For 9 films with (11-20) faces, the minimum direct gap and ionisation energy were calculated with PBEsol, using GPAW 26.7.0 with local orbitals, and are collected in the following table. All structures used here had first been relaxed with r2SCAN.

```
crystal            crystal structure             film  minimum direct gap (eV)  ionisation energy (eV)
HgCdTe2(11-20)                  P3m1            9.2 Å                      1.2                   5.210
MgHgSe2(11-20)                   R3m           10.7 Å                      1.1                   5.695
Zn2BeS3(11-20)                  P3m1            5.5 Å                      2.8                   6.251
SiGeSn2(11-20)                  P3m1  6.3 Å, H-capped                      1.9                   4.846
YTeCl(11-20)                  P6_3mc            8.5 Å                      1.9                   5.270
ZnHgTeSe(11-20)                 P3m1            4.3 Å                      2.1                   5.619
SiGe(11-20)                 wurtzite  5.9 Å, H-capped                      2.6                   4.957
Li2HCl(11-20)                   R-3m            8.3 Å                      3.5                   4.988
GeSn2Te2Se(11-20)               P3m1            6.4 Å                      0.9                   4.734
```

In this table, the ionisation energy does not follow the minimum direct gap in any clear way. The minimum direct gap ranges from 0.9 eV for GeSn2Te2Se(11-20) to 3.5 eV for Li2HCl(11-20).